# Crystals of space group P4/mmm and their calculated density and mean nearest-neighbour distance

The table gives the density and mean nearest-neighbour distance calculated for 11 crystals of space group P4/mmm. The calculations were performed with SevenNet 0.13.0 at the SevenNet-l3i5 level.

| crystal | density (g/cm³) | mean nearest-neighbour distance (Å) |
|---|---|---|
| GeSnSe2 | 5.7 | 2.9437 |
| Sr2HfRuO6 | 6.9 | 2.1822 |
| Ba2LaNbO6 | 5.9 | 2.3007 |
| SrCuO2 | 5.6 | 2.1382 |
| Na4SeS | 2.2 | 2.8862 |
| In2Pd | 8.4 | 2.8533 |
| Zr2CO | 7.0 | 2.3043 |
| Ta2CoRu | 14.3 | 2.6606 |
| BaTi2PbO6 | 6.9 | 2.1589 |
| MnCrS2 | 4.4 | 2.5240 |
| NaBi | 6.6 | 3.4257 |

Of all entries, Ta2CoRu shows the highest density (14.3 g/cm³) and Na4SeS the lowest (2.2 g/cm³). The mean nearest-neighbour distance does not vary in any systematic way with the density for these crystals. A similar density does not imply a similar mean nearest-neighbour distance, as shown by GeSnSe2 (5.7 g/cm³, 2.9437 Å) and SrCuO2 (5.6 g/cm³, 2.1382 Å).